Listed below are 9 crystals of space group C2/m that contain indium with their band gaps, as calculated with LDA in FLEUR. The geometries used here came from an earlier relaxation with PBEsol. The mean atomic mass was not a calculated result. It followed directly from the chemical formula. Measured band gaps are usually larger than those obtained with LDA, and the values recorded here were read with this in mind.

```
crystal      mean atomic mass (u)  band gap (eV)
Al3InN4                      31.5          1.919
ScAlInN3                     38.1          1.792
YAlInN3                      45.5          1.617
Li3InCo2O6                   29.1          0.858
Sc5In2N7                     39.5          0.790
Y2Al4GaInN8                  36.4          0.738
GaInCu2O4                    47.0          0.549
MgIn2                        84.6          0.000
GaInSbAs                     95.3          0.000
```

The crystals with the larger band gap generally had the lower mean atomic mass. An exception was YAlInN3: its band gap of 1.617 eV was larger than the 0.738 eV of Y2Al4GaInN8, yet its mean atomic mass, 45.5 u, was higher than that of Y2Al4GaInN8, 36.4 u. A mean band gap of 1.516 eV was found for the 4 crystals that contain aluminium, compared with 0.439 eV for the remainder.